Computed density, minimum direct gap and mean nearest-neighbour distance, crystals that contain potassium

Scope: 6 crystals that contain potassium. Quantities: density, minimum direct gap and mean nearest-neighbour distance. Method: PBEsol+D3, run in GPAW 26.7.0. The mean atomic mass is not a calculated result. It follows from the chemical formula.

| crystal | structure | density (g/cm³) | mean atomic mass (u) | minimum direct gap (eV) | mean nearest-neighbour distance (Å) |
|---|---|---|---|---|---|
| KF | rock salt | 2.6 | 29.05 | 6.263 | 2.6340 |
| CsKICl | P4/mmm | 3.1 | 83.59 | 3.948 | 3.4225 |
| KClF2 | R-3m | 2.7 | 28.14 | 3.510 | 2.0800 |
| KZnP | P6_3/mmc | 3.2 | 45.15 | 0.966 | 2.6837 |
| KAuSeO6 | P312 | 5.2 | 45.67 | 1.494 | 1.9329 |
| K2SrH2Br2 | P4/mmm | 2.5 | 46.81 | 2.771 | 2.8056 |

As a rule, the mean nearest-neighbour distance is larger for the crystals whose mean atomic mass is higher. KAuSeO6 departs from the tendency relative to KF: a higher mean atomic mass (45.67 u against 29.05 u) with a smaller mean nearest-neighbour distance (1.9329 Å against 2.6340 Å). KZnP and KAuSeO6 have nearly the same mean atomic mass (45.15 u and 45.67 u) but clearly different mean nearest-neighbour distances (2.6837 Å and 1.9329 Å).